Computed values of the band gaps are given for 18 crystals that contain arsenic. We used HSE06 within the unnamed code. All structures had been relaxed with PBEsol before these calculations. The mean atomic mass is not a computed result. It follows directly from the chemical formula.

<table>
<tr><th>crystal</th><th>band gap (eV)</th><th>mean atomic mass (u)</th></tr>
<tr><td>Ca4As2O (I4/mmm)</td><td>1.92</td><td>46.59</td></tr>
<tr><td>BiSbAs2O8 (Pm)</td><td>4.53</td><td>50.71</td></tr>
<tr><td>Al3Ga2InAs2P4 (P1)</td><td>2.06</td><td>50.75</td></tr>
<tr><td>Al2Ga4As3P3 (C2)</td><td>2.05</td><td>54.21</td></tr>
<tr><td>TiNbAs2Cl2 (P2/m)</td><td>0.00</td><td>60.25</td></tr>
<tr><td>GaAlAs2 (R3m)</td><td>1.76</td><td>61.64</td></tr>
<tr><td>Ga3AlAs4 (R3m)</td><td>1.60</td><td>66.98</td></tr>
<tr><td>Al2Ga2SbAs3 (Amm2)</td><td>1.11</td><td>67.49</td></tr>
<tr><td>YSc2InAs4 (I4/mmm)</td><td>0.00</td><td>74.17</td></tr>
<tr><td>SmCoAsF (P4/nmm)</td><td>0.00</td><td>75.80</td></tr>
<tr><td>ScAlIn4As5N (P3m1)</td><td>0.21</td><td>76.65</td></tr>
<tr><td>AlGa2In3As6 (P3m1)</td><td>0.67</td><td>80.03</td></tr>
<tr><td>Sr3As2 (P-3m1)</td><td>1.12</td><td>82.54</td></tr>
<tr><td>HfGaAs2F (P-6m2)</td><td>0.00</td><td>83.41</td></tr>
<tr><td>In6SbAs4P (Cm)</td><td>0.46</td><td>95.11</td></tr>
<tr><td>SrTaNiAs2 (I-4m2)</td><td>0.00</td><td>95.42</td></tr>
<tr><td>In6Sb3As2P (Pm)</td><td>0.00</td><td>102.92</td></tr>
<tr><td>Hg6As3P (R-3m)</td><td>0.00</td><td>145.93</td></tr>
</table>

In most cases, the crystals with a higher mean atomic mass have a smaller band gap. Sr3As2 and TiNbAs2Cl2 run against this trend. Sr3As2 has the higher mean atomic mass (82.54 u against 60.25 u). Yet its band gap is larger (1.12 eV against 0.00 eV).